### Maximum atomic spin moment and gap between filled and empty levels across a set of point defects in crystals that contain boron

Listed below are maximum atomic spin moment and gap between filled and empty levels of 15 point defects in crystals that contain boron. Every value was calculated with PBE using CP2K 2026.2. All structures come from an earlier relaxation with PBEsol, a different method.

| crystal | crystal structure | defect | max. spin moment of an atom (μB) | gap between filled and empty levels (eV) |
|---|---|---|---|---|
| BN | Cmc2_1 | B vacancy, −3% biaxial strain in the (10-10) plane, cell of 31 atoms | 0.7 | 0.08 |
| GaBSbAs | R3m | Sb vacancy, cell of 27 atoms | 0.3 | 0.00 |
| Al2BN3 | – | Al vacancy, sheet, cell of 23 atoms | 0.9 | 0.43 |
| Sr2MgB2S6 | C2/m | P-doped, cell of 33 atoms | 0.8 | 0.71 |
| Al2B3N5 | C2 | N vacancy (site 2 of 3), cell of 29 atoms | 0.4 | 0.43 |
| BC2N | Pmm2 | N-on-B antisite, cell of 32 atoms | 0.9 | 0.00 |
| LaBN2 | P-1 | B vacancy (site 1 of 3), cell of 23 atoms | 0.3 | 0.14 |
| BAs | zinc blende | As vacancy, cell of 31 atoms | 0.3 | 0.00 |
| Al2BP3 | I-4m2 | P interstitial, cell of 31 atoms | 0.6 | 0.05 |
| BaGaBH2O3 | P6_3/m | 25% Ge | 0.5 | 0.47 |
| AlBN2 | P-4m2 | O-doped, cell of 32 atoms | 0.6 | 0.00 |
| ScBO3 | R-3c | Ge-doped, cell of 40 atoms | 0.6 | 0.73 |
| GaBO3 | R-3c | B vacancy, cell of 39 atoms | 0.9 | 0.24 |
| BaZrB2O6 | R-3 | V-doped, cell of 40 atoms | 1.1 | 0.40 |
| LiBO2 | P2_1/c | B vacancy, cell of 31 atoms | 0.5 | 1.12 |

For the 5 crystals that contain oxygen, the mean gap between filled and empty levels comes to 0.59 eV. The other crystals give a mean of 0.18 eV. Across the table, the gap between filled and empty levels and the maximum atomic spin moment vary without a clear connection.